This memo covers 10 crystals of space group R3m. Their volume per atom and density come from PBE calculations run in CP2K and are given in the table that follows. The mean atomic mass in the table is not a calculated result. It follows directly from the formula. PBE usually gives volumes slightly larger than measured, and so densities slightly too low.

| crystal | mean atomic mass (u) | volume per atom (Å³) | density (g/cm³) |
|---|---|---|---|
| MgZn4O5 | 36.6 | 12.5 | 4.867 |
| Al2Ga2Sb3As | 79.2 | 28.8 | 4.571 |
| NaNbO3 | 32.8 | 12.8 | 4.246 |
| Si3Ge5Pb2 | 86.2 | 26.3 | 5.433 |
| SrSnS3 | 60.5 | 25.1 | 4.009 |
| Y2Sc2AlN5 | 36.5 | 12.2 | 4.952 |
| In4SbAsP2 | 89.7 | 29.9 | 4.985 |
| Si9Sn5 | 60.5 | 25.7 | 3.907 |
| Hf2Si3Ge5 | 80.4 | 24.5 | 5.457 |
| AlIn4As2P3 | 72.9 | 26.7 | 4.541 |

The largest volume per atom in the table belongs to In4SbAsP2, and the smallest volume per atom belongs to Y2Sc2AlN5. In most rows, a larger volume per atom is paired with a higher mean atomic mass. Treat this as a tendency, not a rule. Al2Ga2Sb3As and Si3Ge5Pb2 go against this tendency. The volume per atom of Al2Ga2Sb3As (28.8 Å³) is larger than that of Si3Ge5Pb2 (26.3 Å³), yet its mean atomic mass (79.2 u) is lower than the mean atomic mass of Si3Ge5Pb2 (86.2 u). Si9Sn5 and Hf2Si3Ge5 are a further exception. The volume per atom is larger for Si9Sn5 (25.7 Å³) than for Hf2Si3Ge5 (24.5 Å³), but the mean atomic mass does not follow, since 60.5 u for Si9Sn5 is lower than 80.4 u for Hf2Si3Ge5. Averaged over the 3 crystals that contain arsenic, the volume per atom is 28.5 Å³, compared with 19.9 Å³ for the remaining crystals.